For 16 crystals of three elements, the table gives the Young's modulus and elastic constant C13 as calculated with MACE-MPA-0 in MACE 0.3.16.

<table>
<tr><th>crystal</th><th>structure</th><th>Young's modulus (GPa)</th><th>C13 (GPa)</th></tr>
<tr><td>NiMoSi2</td><td>P4/mmm</td><td>171.79</td><td>207.0</td></tr>
<tr><td>Ta4NiRu</td><td>I422</td><td>174.81</td><td>169.2</td></tr>
<tr><td>InAlN2</td><td>P4/mmm</td><td>314.54</td><td>159.1</td></tr>
<tr><td>FeCo6Pt</td><td>P4/mmm</td><td>235.17</td><td>153.0</td></tr>
<tr><td>NbAlC2</td><td>R-3m</td><td>247.03</td><td>151.4</td></tr>
<tr><td>VCo2Si6</td><td>P-3m1</td><td>160.11</td><td>91.4</td></tr>
<tr><td>Al2Ni7Pb2</td><td>P-6m2</td><td>77.75</td><td>74.8</td></tr>
<tr><td>LuY2N3</td><td>P-3m1</td><td>295.05</td><td>74.0</td></tr>
<tr><td>Lu2BiAs</td><td>R-3m</td><td>92.60</td><td>50.9</td></tr>
<tr><td>Ta3Fe3S8</td><td>R-3m</td><td>44.79</td><td>46.2</td></tr>
<tr><td>MgSeO</td><td>R3m</td><td>56.05</td><td>44.6</td></tr>
<tr><td>NbPO5</td><td>P4/nmm</td><td>134.81</td><td>41.9</td></tr>
<tr><td>CuPbS2</td><td>P4/mmm</td><td>72.76</td><td>39.2</td></tr>
<tr><td>Mg3Te2Se</td><td>P-3m1</td><td>69.19</td><td>28.5</td></tr>
<tr><td>LiInSe2</td><td>I4_1/amd</td><td>51.82</td><td>18.9</td></tr>
<tr><td>Ba3Te2Se</td><td>P-6m2</td><td>44.91</td><td>17.7</td></tr>
</table>

Crystals with a higher elastic constant C13 tend to have a higher Young's modulus as well, though not without exception. NiMoSi2 and LuY2N3 depart from this pattern. The elastic constant C13 is higher for NiMoSi2 (207.0 GPa) than for LuY2N3 (74.0 GPa), yet the Young's modulus of NiMoSi2, at 171.79 GPa, is lower than the 295.05 GPa found for LuY2N3.